For 10 crystals that contain bismuth I calculated the formation energy and mean nearest-neighbour distance with MACE-MPA-0, using MACE. The results are in the table.

| crystal | structure | formation energy (eV/atom) | mean nearest-neighbour distance (Å) |
|---|---|---|---|
| InBi | Immm | 0.0181 | 3.1725 |
| LaAuBiSb | Pmm2 | -0.7204 | 3.1250 |
| Cs3BiCl6 | Fm-3m | -1.7319 | 3.0787 |
| BaCa2PbBiSbS | I4mm | -1.0022 | 2.9687 |
| Ca2Pb2BiSbS | I4mm | -0.6368 | 2.8937 |
| KFe2BiAs | I4mm | -0.0670 | 2.6242 |
| BaNaZrBiO6 | F-43m | -2.2966 | 2.2806 |
| TaPb2BiO6 | Pmm2 | -1.8587 | 2.0955 |
| TaNbBi2O8 | P2 | -2.3233 | 2.0262 |
| LuAl2BiO6 | R3 | -2.8360 | 1.9905 |

- InBi has the highest formation energy in the table, 0.0181 eV/atom, and LuAl2BiO6 has the lowest formation energy, -2.8360 eV/atom.
- Sorting by formation energy roughly sorts by mean nearest-neighbour distance too, since higher formation energies tend to come with larger mean nearest-neighbour distances.
- One pair that does not fit is KFe2BiAs (formation energy -0.0670 eV/atom, mean nearest-neighbour distance 2.6242 Å) and Cs3BiCl6 (formation energy -1.7319 eV/atom, mean nearest-neighbour distance 3.0787 Å). The formation energy of KFe2BiAs is higher, and still its mean nearest-neighbour distance is smaller.
- The 4 crystals that contain oxygen have a mean formation energy of -2.3287 eV/atom, the others one of -0.6900 eV/atom.